The table lists the maximum atomic spin moment and band gap on the k-point mesh of 9 crystals that contain lead, calculated with PBE+U in VASP 6.6.1. Zero stands for any gap under 0.1 eV.

```
crystal	max. spin moment of an atom (μB)	gap on the k-point mesh (eV)
Eu3Ir4Pb4 (I-43m)	6.8	0.0
GdMgPb (Pnma)	7.1	0.0
Eu2Au2Pb (P4/mbm)	6.8	0.0
Eu5Ge5Pb (P-6m2)	6.8	0.0
Mn2FePb2O8 (P2_1/m)	3.7	1.0
RbCrPbO4 (Pnma)	1.0	1.1
VFePbO5 (C2/m)	4.2	2.0
TaFePb2O6 (Fm-3m)	4.3	2.5
Fe4PbO7 (C2/c)	4.2	2.8
```

The mean band gap on the k-point mesh is 1.9 eV for the 5 crystals that contain oxygen and 0.0 eV for all others. A larger band gap on the k-point mesh mostly goes with a smaller maximum atomic spin moment. The tendency does not hold for TaFePb2O6 and Mn2FePb2O8: the band gap on the k-point mesh of TaFePb2O6 is larger (2.5 eV against 1.0 eV), but its maximum atomic spin moment, 4.3 μB, is larger than that of Mn2FePb2O8, 3.7 μB. Some of these crystals exist only on paper, and calculations of this kind cannot show whether all of them can be made.